The band gaps of 13 crystals that contain indium were determined by PBE calculations in Quantum ESPRESSO 7.5 and are presented below. The crystal structures entering these calculations had been optimized with PBEsol. The mean atomic mass is fixed by the chemical formula and therefore does not depend on the calculations.

\begin{tabular}{lrrr}
\hline
crystal & structure & mean atomic mass (u) & band gap (eV) \\
\hline
ScGaIn2N4 & Cm & 50.04 & 1.06 \\
Al2GaInN4 & Pmm2 & 36.82 & 1.81 \\
AlInCd3O6 & R3m & 52.28 & 0.15 \\
Sc2AlInO6 & Cm & 32.77 & 3.00 \\
InAu & CsCl type & 155.89 & 0.00 \\
AlIn2SbAs2 & P3m1 & 88.04 & 0.00 \\
AlInAsP & P3m1 & 61.92 & 0.82 \\
YSc4In3N8 & Pm & 45.33 & 1.21 \\
InAu2 & P6\_3/mmc & 169.59 & 0.00 \\
InAuO & Cmme & 109.26 & 0.00 \\
InAu2Pd & P3m1 & 153.79 & 0.00 \\
ScAl2InN4 & P4/mmm & 33.72 & 0.39 \\
YSc3Ga3In2Sb9 & P31m & 97.69 & 0.00 \\
\hline
\end{tabular}

The mean band gap is 0.00 eV for the 4 crystals that contain gold and 0.94 eV for all others. The data indicate an inverse tendency: where the mean atomic mass is higher, the band gap is mostly smaller. A counterexample is given by ScGaIn2N4 and ScAl2InN4. With a mean atomic mass of 50.04 u, ScGaIn2N4 exceeds ScAl2InN4 (33.72 u) in this respect, but its band gap, 1.06 eV, is larger than the 0.39 eV found for ScAl2InN4.